### Distance to the site's neighbours, change in volume per atom and maximum gap near the Fermi level of point defects in crystals that contain titanium

Below are 9 point defects in crystals that contain titanium. For each, the table gives distance to the site's neighbours, change in volume per atom and maximum gap near the Fermi level as calculated with PBEsol in the unnamed code.

\begin{tabular}{lrrrrr}
\hline
crystal & crystal structure & defect & mean distance to neighbours (Å) & change in volume (\%) & max. gap near the Fermi level (eV) \\
\hline
HfTiPb2O6 & Pmm2 & Fe-doped, cell of 40 atoms & 1.94 & -0.56 & 0.95 \\
LiLaTi2O6 & Pmm2 & Nb-doped, cell of 40 atoms & 1.97 & 0.82 & 1.96 \\
Sr2Ti3O8 & C2/m & Ta-doped, cell of 26 atoms & 2.00 & 1.70 & 2.97 \\
Sr3Ti2O7 & I4/mmm & Zr-doped, cell of 48 atoms & 2.04 & 2.00 & 1.94 \\
TiSnO4 & Cmmm & Zr-doped, cell of 24 atoms & 2.08 & 2.74 & 1.85 \\
BaTiO3 & Amm2 & 8.33\% Zr & 2.08 & 1.18 & 2.19 \\
TiO2 & I4\_1/amd & Gd-doped, cell of 30 atoms & 2.20 & 4.98 & 2.12 \\
PbTiO3 & P2\_1/m & Bi-doped, cell of 30 atoms & 2.38 & -0.08 & 2.38 \\
BaSrTi2O6 & Cm & K-doped, cell of 40 atoms & 2.83 & -0.73 & 2.07 \\
\hline
\end{tabular}

In this table, maximum gap near the Fermi level and change in volume per atom show no clear relation.